Calculated change in volume per atom and substitution energy of chlorine-doped crystals

This table collects change in volume per atom and substitution energy for 7 chlorine-doped crystals, each calculated with SevenNet-0 in SevenNet 0.13.0.

```
crystal    crystal structure                      defect  change in volume (%)  substitution energy (eV)
Mn6Ni16P7              Fm-3m  Cl-doped, cell of 29 atoms                  1.30                       5.1
Zn2CdS3                I-4m2  Cl-doped, cell of 30 atoms                  0.99                      -0.2
RuO2                    Pa-3  Cl-doped, cell of 24 atoms                  4.25                       2.5
KNbO3                   P4mm  Cl-doped, cell of 40 atoms                  6.74                       2.0
CdS                   P6_3mc  Cl-doped, cell of 48 atoms                  0.77                      -0.6
GaP              zinc blende  Cl-doped, cell of 32 atoms                  0.80                       0.0
CuO                 P4_2/mmc  Cl-doped, cell of 32 atoms                  2.70                       1.3
```

- At the top of the range in change in volume per atom stands Cl-doped KNbO3 with 6.74 %. At the bottom stands Cl-doped CdS with 0.77 %.
- On the whole, change in volume per atom follows substitution energy: where the substitution energy is higher, the change in volume per atom tends to be larger.
- The trend does not hold for Cl-doped Mn6Ni16P7 and Cl-doped KNbO3. Although the substitution energy of Cl-doped Mn6Ni16P7 is higher (5.1 eV versus 2.0 eV), its change in volume per atom is smaller (1.30 % versus 6.74 %).
- Split by whether they contain oxygen, the crystals differ in mean change in volume per atom: 4.56 % for those 3, 0.97 % for the others.